**Crystals of space group P3m1 compared by elastic constant C44, elastic constant C11 and Poisson's ratio**

For 12 crystals of space group P3m1, the elastic constant C44, elastic constant C11 and Poisson's ratio shown below come from calculations with r2SCAN, run in VASP.

```
crystal    C44 (GPa)  C11 (GPa)  Poisson's ratio
MgHg2Te2S      12.14      64.43            0.361
In3SbAs2       22.87      90.06            0.285
AlInBiP        21.61      94.52            0.282
GaIn2P3        35.02     132.49            0.275
Al2InSb3       25.30      94.50            0.267
Al2PN          58.87     210.56            0.265
Al3SbP2        37.41     139.91            0.258
Al3BiSbAs      28.83     104.69            0.256
ScAlInN3      118.33     419.37            0.249
AlBAsN         78.89     357.78            0.211
AlBPN          90.21     393.69            0.210
SrAlSiH        42.78     151.10            0.186
```

As a rule, the Poisson's ratio falls as the elastic constant C44 rises in this table. Not every pair fits. With an elastic constant C44 of 118.33 GPa, ScAlInN3 is ahead of SrAlSiH at 42.78 GPa, but its Poisson's ratio of 0.249 is higher than the 0.186 of SrAlSiH. Al2PN and Al3BiSbAs break the pattern too: Al2PN has the higher elastic constant C44 of the two (58.87 GPa against 28.83 GPa), yet its Poisson's ratio of 0.265 is higher than the 0.256 of Al3BiSbAs. For Poisson's ratio, the 9 crystals that contain aluminium average 0.243, against 0.307 for the others.